Formation energy, elastic constant C33 and elastic constant C11 of crystals that contain aluminium from calculation

The following table gives the formation energy, elastic constant C33 and elastic constant C11 for 7 crystals that contain aluminium. These values come from r2SCAN calculations carried out in the unnamed code.

```
crystal	formation energy (eV/atom)	C33 (GPa)	C11 (GPa)
TiAl2Ag (I-4m2)	-0.156	166.0	171.33
Al3GaO6 (R-3)	-2.912	351.9	460.96
Ti2AlRu (P4/mmm)	-0.560	192.6	238.99
Al3Ag (I4/mmm)	0.063	176.1	167.28
Al3CuIr (P3m1)	-0.658	329.7	251.31
TiAlCu (P3m1)	-0.060	251.4	188.38
Al3GaO6 (R3)	-2.995	465.7	476.00
```

The formation energy is highest for Al3Ag (0.063 eV/atom) and lowest for Al3GaO6 (R3) (-2.995 eV/atom). Where the elastic constant C11 is higher, the formation energy is usually lower. TiAlCu departs from this trend. Its elastic constant C11 is higher than that of TiAl2Ag (188.38 GPa against 171.33 GPa), yet its formation energy is higher (-0.060 eV/atom against -0.156 eV/atom).